Comparing elastic constant C11, elastic constant C13, basal-plane lattice thermal conductivity at 300 K and elastic constant C12 among crystals that contain arsenic

The table below lists the calculated elastic constant C11, elastic constant C13, basal-plane lattice thermal conductivity at 300 K and elastic constant C12 of 9 crystals that contain arsenic, obtained with r2SCAN in VASP.

```
crystal	C11 (GPa)	C13 (GPa)	basal-plane lattice thermal conductivity at 300 K (W/(m K))	C12 (GPa)
GaB2SbAs2 (P3m1)	198.9	37.5	58	45.90
In2AsP (P3m1)	107.8	32.6	39	45.35
GaAlAs2 (R3m)	143.9	34.9	45	44.28
AlIn2As3 (P3m1)	113.2	34.0	21	40.59
AlGa2SbAs2 (P3m1)	127.6	30.6	27	38.62
Al2GaSbAs2 (P3m1)	123.0	32.0	32	37.38
AlGaIn2As4 (P-4m2)	121.2	50.0	22	26.76
GaAlAs2 (P-4m2)	143.8	53.7	46	26.68
GaIn2As2P (I-4m2)	119.6	49.3	27	25.92
```

Broadly, crystals with a higher elastic constant C11 also tend to have a higher basal-plane lattice thermal conductivity at 300 K. Not every crystal follows this pattern. Compare AlGaIn2As4 and In2AsP, whose elastic constant C11 values are 121.2 GPa and 107.8 GPa, respectively. Although the elastic constant C11 of AlGaIn2As4 is higher, its basal-plane lattice thermal conductivity at 300 K (22 W/(m K)) is lower than that of In2AsP (39 W/(m K)).